I ran r2SCAN+D3(BJ) calculations in the unnamed plane-wave code on 8 beryllium-doped crystals, and the table below collects their distance to the site's neighbours, gap between filled and empty levels and change in volume per atom.

```
crystal	crystal structure	defect	mean distance to neighbours (Å)	gap between filled and empty levels (eV)	change in volume (%)
SnSe2	CdI2 type	Be-doped, cell of 27 atoms	2.5431	0.0	-5.9
SnS2	P6_3mc	Be-doped, cell of 24 atoms	2.5198	1.4	0.4
InSe	P-6m2	Be-doped, cell of 32 atoms	2.4840	0.0	-1.1
ZnTe	wurtzite	Be-doped, cell of 36 atoms	2.4771	2.0	-1.2
MgGeP2	I-42d	Be-doped, cell of 40 atoms	2.2551	1.7	-2.1
Cu2ZnSnS4	I-42m	Be-doped, cell of 32 atoms	2.1521	0.4	-1.9
SiC	P6_3mc	Be-doped, cell of 48 atoms	1.9057	0.0	-0.2
SiO2	P4_2/mnm	Be-doped, cell of 48 atoms	1.8102	0.0	0.0
```

For Be-doped SnSe2 and Be-doped SnS2, a near match in distance to the site's neighbours (2.5431 Å, 2.5198 Å) comes with a clear gap in gap between filled and empty levels (0.0 eV, 1.4 eV). There is no evident trend connecting the distance to the site's neighbours with the gap between filled and empty levels in these data.